### Results on band gap and shortest interatomic distance for crystals that contain boron

This report covers 6 crystals that contain boron. Their band gap and shortest interatomic distance were obtained from r2SCAN calculations carried out in the unnamed plane-wave code and are given in the following table. The mean atomic mass is included for reference. It is obtained from the formula and does not depend on the calculations.

```
crystal            band gap (eV)  shortest distance (Å)  mean atomic mass (u)
LiBH4 (P6_3mc)               7.3                  1.212                     4
BN (zinc blende)             5.0                  1.563                    12
TiB2 (P6/mmm)                0.0                  1.746                    23
MgB2 (P6/mmm)                0.0                  1.772                    15
BP (wurtzite)                1.2                  1.959                    21
BiB (zinc blende)            0.4                  2.378                   110
```

Where the band gap is larger, the mean atomic mass is usually lower. BiB and MgB2 form an exception: the larger band gap belongs to BiB (0.4 eV, compared with 0.0 eV), whereas its mean atomic mass (110 u) is higher than that of MgB2 (15 u).